Using VASP 6.6.1 with r2SCAN, the density and volume per atom were calculated for 12 crystals that contain vanadium, and the table below presents them side by side. Unlike the other columns, the mean atomic mass is not computed from the calculations. It is fixed by the formula alone.

| crystal | structure | mean atomic mass (u) | density (g/cm³) | volume per atom (Å³) |
|---|---|---|---|---|
| VO2 | I4/mmm | 27.65 | 1.960 | 23.426 |
| VCuBr2F | P2/m | 58.66 | 4.763 | 20.450 |
| V3Ag2TeS6 | P-62m | 57.38 | 5.368 | 17.749 |
| NbVO5 | Cm | 31.98 | 4.064 | 13.067 |
| V3Cr | Fm-3m | 51.21 | 6.707 | 12.678 |
| VZnF5 | C2/c | 30.19 | 4.014 | 12.487 |
| NbVNi6 | Pmm2 | 62.00 | 8.963 | 11.486 |
| Zr3Hf2VN6 | C2 | 63.80 | 9.285 | 11.411 |
| VWN2 | Pmn2_1 | 65.70 | 9.623 | 11.337 |
| Ta2VW3C6 | Cm | 86.37 | 13.532 | 10.598 |
| V5W2N7 | P-6m2 | 51.46 | 9.410 | 9.081 |
| V2B3 | Cmcm | 26.86 | 5.410 | 8.245 |

As a tendency, the crystals whose density is higher show a smaller volume per atom, even if a few do not fit. V3Ag2TeS6 and VZnF5 run against this tendency. V3Ag2TeS6 has the higher density (5.368 g/cm³ against 4.014 g/cm³), while its volume per atom of 17.749 Å³ is larger than the 12.487 Å³ of VZnF5. Comparing V3Ag2TeS6 with VZnF5, we find that V3Ag2TeS6 is denser even though its volume per atom is larger. Its atoms are simply heavier on average, at 57.38 u against 30.19 u, and since density is the mean atomic mass over the volume per atom, this difference in mass outweighs the difference in volume. The same reversal appears when Zr3Hf2VN6 is compared with V2B3. The density of Zr3Hf2VN6, 9.285 g/cm³, is higher than that of V2B3, 5.410 g/cm³, whereas the volume per atom of Zr3Hf2VN6 is larger, at 11.411 Å³ against 8.245 Å³. Density is the mean atomic mass divided by the volume per atom, and this explains why Zr3Hf2VN6 is denser than V2B3 despite having the larger volume per atom. The atoms of Zr3Hf2VN6 are heavier on average, 63.80 u as opposed to 26.86 u, and the higher mass outweighs the larger volume. Although V3Ag2TeS6 and V2B3 hardly differ in density (5.368 g/cm³ and 5.410 g/cm³), they are clearly apart in volume per atom, the values being 17.749 Å³ for V3Ag2TeS6 and 8.245 Å³ for V2B3. If we separate out the 3 crystals that contain tungsten, their mean volume per atom is 10.339 Å³, while the others average 14.555 Å³. The volume per atom ranges from 8.245 Å³ for V2B3 up to 23.426 Å³ for VO2, so these two crystals mark the smallest and the largest volume per atom in the table.